# Band gap, density and volume per atom for a set of crystals that contain magnesium

The table lists band gap, density and volume per atom for 9 crystals that contain magnesium. All values were obtained from PW91 calculations in SIESTA 5.4.2. Volumes from PW91 are usually slightly larger than measured ones, so densities come out slightly too low.

```
crystal               band gap (eV)  density (g/cm³)  volume per atom (Å³)
Na2Mg2SiSe (Pmm2)              0.00             1.99                 28.11
KMgAs (P4/nmm)                 1.15             2.77                 27.60
MgO (P6_3/mmc)                 3.15             2.89                 11.59
Mg2Sn (antifluorite)           0.00             3.49                 26.54
MgZn4S5 (R3m)                  2.27             3.52                 21.07
Mg2Zn2GeO5 (R3m)               0.76             4.17                 13.22
MgSn2O5 (Cmcm)                 1.45             5.11                 13.88
MgCdTe2 (P4/mmm)               0.00             5.79                 28.10
MgPtAs2 (R3m)                  0.00             6.14                 24.98
```

Where the band gap is larger, the volume per atom is usually smaller. Compared with MgPtAs2, KMgAs has a larger band gap (1.15 eV versus 0.00 eV) and yet a larger volume per atom (27.60 Å³ versus 24.98 Å³).

Likewise, MgZn4S5 shows a larger band gap than Mg2Zn2GeO5 (2.27 eV versus 0.76 eV), while its volume per atom (21.07 Å³) is larger than that of Mg2Zn2GeO5 (13.22 Å³). The 3 crystals that contain oxygen have a mean volume per atom of 12.90 Å³, the others 26.07 Å³. We find the smallest volume per atom for MgO, 11.59 Å³, and the largest for Na2Mg2SiSe, 28.11 Å³.